Using UPET 0.3.1 with PET-OMat-S, I calculated the mean nearest-neighbour distance and surface energy of 9 films that contain phosphorus, as listed below.

| crystal | crystal structure | film | mean nearest-neighbour distance (Å) | surface energy (J/m²) |
|---|---|---|---|---|
| In2SbP(11-20) | R3m | 6.6 Å | 2.643 | 0.397 |
| Ga4Sb2AsP(010) | Cm | 10.3 Å | 2.478 | 0.463 |
| CuSi2P3(11-20) | P3m1 | 5.6 Å | 2.238 | 0.471 |
| GaInAsP(010) | Pm | 6.1 Å | 2.446 | 0.571 |
| GaP(10-10) | wurtzite | 13.5 Å | 2.351 | 0.646 |
| AlGa4P5(11-20) | R3m | 7.6 Å | 2.355 | 0.770 |
| GaAlP2(110) | I-42d | 5.8 Å | 2.353 | 0.864 |
| B3PN2(11-20) | P3m1 | 4.1 Å | 1.575 | 1.036 |
| WP2(010) | Cmc2_1 | 11.1 Å | 2.277 | 1.240 |

Crystals with a higher surface energy mostly had a smaller mean nearest-neighbour distance. One exception was AlGa4P5(11-20): its surface energy was higher than that of CuSi2P3(11-20) (0.770 J/m² against 0.471 J/m²), yet its mean nearest-neighbour distance was larger (2.355 Å against 2.238 Å). In2SbP(11-20) had the largest mean nearest-neighbour distance in the table (2.643 Å), and B3PN2(11-20) had the smallest mean nearest-neighbour distance (1.575 Å).